Each row of the table is one of 18 films that contain selenium, and the columns give the band gap and ionisation energy. These values were obtained by calculation with LDA in GPAW.

| crystal | crystal structure | film | band gap (eV) | ionisation energy (eV) |
|---|---|---|---|---|
| MgZnSe2(11-20) | R3m | 4.0 Å | 2.7 | 6.26 |
| Zn4SeS3(11-20) | P3m1 | 7.6 Å | 2.5 | 6.23 |
| LiBSe2(11-20) | P3m1 | 3.5 Å | 2.2 | 5.79 |
| Si5Se2O8(001) | – | 9 Å, Se at the surface | 2.2 | 6.65 |
| Zn2SeS(11-20) | P3m1 | 9.6 Å | 2.2 | 6.02 |
| ZnCd2SeS2(010) | Cm | 4.0 Å | 2.1 | 6.02 |
| K2Se(111) | antifluorite | 17.2 Å | 2.0 | 3.61 |
| Cd2TeSe(11-20) | P3m1 | 6.6 Å | 1.7 | 5.78 |
| Pb3TeSeS(11-20) | P3m1 | 4.3 Å | 1.4 | 4.98 |
| GeSe2(010) | Fdd2 | 15.5 Å | 1.3 | 5.92 |
| MgSnSeS(11-20) | R3m | 7.8 Å | 1.2 | 4.90 |
| Pb3SeS2(11-20) | P-3m1 | 8.4 Å | 1.1 | 4.79 |
| TlSe(101) | I4/mcm | 5.2 Å | 0.6 | 4.75 |
| Ge2Sb2Se5(010) | Cm | 11.2 Å | 0.5 | 4.71 |
| Pt2TeSeS2(010) | Cm | 3.8 Å | 0.4 | 5.03 |
| Pb2SeS(11-20) | R3m | 6.3 Å | 0.4 | 4.68 |
| CuBiSeO(100) | P4/nmm | 3.9 Å | 0.4 | 3.98 |
| Fe3Se2S4(001) | – | 8 Å, Se at the surface | 0.3 | 4.97 |

There is a tendency here, though not a strict law. A larger band gap generally goes with a higher ionisation energy. K2Se(111) and Pt2TeSeS2(010) run against this tendency. K2Se(111) has the larger band gap of the two (2.0 eV and 0.4 eV), while its ionisation energy is lower (3.61 eV and 5.03 eV). The largest band gap belongs to MgZnSe2(11-20) (2.7 eV), the smallest to Fe3Se2S4(001) (0.3 eV).